Using VASP at the r2SCAN level, I obtained the minimum direct gaps of 10 crystals that contain aluminium, as listed below. I obtained the mean atomic mass from the formula of each crystal, not from the calculations.

| crystal | minimum direct gap (eV) | mean atomic mass (u) |
|---|---|---|
| Al2Ga2AsP3 (Cm) | 2.0 | 45.2 |
| AlGaAg2O4 (P-3m1) | 2.7 | 47.1 |
| NbAlSiGeO8 (I-4m2) | 4.2 | 29.0 |
| Al2Ga2InSb5 (Cm) | 0.8 | 91.7 |
| Al2InAs2P (I-4m2) | 1.7 | 58.3 |
| La2YAlO6 (P-6m2) | 4.2 | 49.0 |
| Al2O3 (Pna2_1) | 6.0 | 20.4 |
| Zn3Al2S6 (R3) | 3.2 | 40.2 |
| AlGa2InAs4 (R3m) | 0.4 | 72.6 |
| Sr3AlAs3 (Cmce) | 1.3 | 73.5 |

In this table Al2O3 has the largest minimum direct gap, 6.0 eV, and AlGa2InAs4 the smallest, 0.4 eV. In most cases, the crystal with the higher mean atomic mass has the smaller minimum direct gap. Not every pair follows this. For La2YAlO6 the mean atomic mass is 49.0 u and for Al2Ga2AsP3 it is 45.2 u, so La2YAlO6 has the higher mean atomic mass, yet the minimum direct gap of La2YAlO6, 4.2 eV, is larger than that of Al2Ga2AsP3, 2.0 eV.

Some of these crystals exist only on paper, and calculations like mine do not show which of them can be made.